The table below lists 9 crystals of space group Immm that contain selenium with their Poisson's ratio and band gap, all of them calculated with r2SCAN in the unnamed code.

\begin{tabular}{lrr}
\hline
crystal & Poisson's ratio & band gap (eV) \\
\hline
Sn3Se2S & 0.2657 & 0.00 \\
Ge3Se2S & 0.2033 & 0.00 \\
In2Se3 & 0.2525 & 0.34 \\
Al2Se3 & 0.2077 & 0.70 \\
Mg2SnSe3 & 0.2604 & 0.96 \\
Sc2Se3 & 0.2248 & 0.99 \\
Mg3Te2Se & 0.2237 & 1.05 \\
Lu2Se3 & 0.2355 & 1.56 \\
Y2Se3 & 0.2609 & 1.71 \\
\hline
\end{tabular}

Sorting by band gap leaves the Poisson's ratios scattered, so for this set there is no clear link between them.